The table lists the band gaps of 11 crystals that contain selenium, calculated with PBEsol in CP2K 2026.2. Structural relaxation had been carried out separately, with PBE+D3(BJ). Unlike the other columns, the mean atomic mass is fixed by the formula alone.

| crystal | structure | mean atomic mass (u) | band gap (eV) |
|---|---|---|---|
| NbBiTe2Se2 | P-6m2 | 119 | 0.000 |
| PtSnTe2SeS | P3m1 | 113 | 0.000 |
| WSeS | Pm | 98 | 0.805 |
| TaSn3Se8 | P2/m | 97 | 0.000 |
| HfSeS | Pm | 97 | 0.252 |
| HfSeS | P3m1 | 97 | 0.610 |
| MoSeS | P6_3mc | 69 | 0.655 |
| NbSeS | P-6m2 | 68 | 0.000 |
| Y4TeSeO4 | C2/m | 63 | 1.313 |
| Zr5Se2S8 | P-3m1 | 58 | 0.271 |
| VGaSe2S2 | Pm | 57 | 0.000 |

In this table, the band gap and the mean atomic mass show no clear connection.